### Table of band gaps for crystals that contain germanium

We ran vdW-DF2 calculations in SIESTA for 6 crystals that contain germanium. The table shows the resulting band gaps. Structure relaxation was a separate step. It used another method, rVV10. The mean atomic mass is not a calculated result. It follows from the formula.

| crystal | structure | band gap (eV) | mean atomic mass (u) |
|---|---|---|---|
| Au2Ge2Te5 | P-3m1 | 0.00 | 130.8 |
| Au2Ge2Te5 | P3m1 | 0.00 | 130.8 |
| GaGeBi3Te7 | P3m1 | 0.00 | 138.5 |
| InGeBi3Te7 | P3m1 | 0.19 | 142.3 |
| GeBi3SbTe7 | P3m1 | 0.43 | 142.9 |
| GeBi2Te4 | R3m | 0.37 | 143.0 |

As a rule, a larger band gap comes with a higher mean atomic mass. There may be exceptions. Compare GeBi3SbTe7 (band gap 0.43 eV, mean atomic mass 142.9 u) with GeBi2Te4 (band gap 0.37 eV, mean atomic mass 143.0 u). GeBi3SbTe7 has the larger band gap, yet the lower mean atomic mass.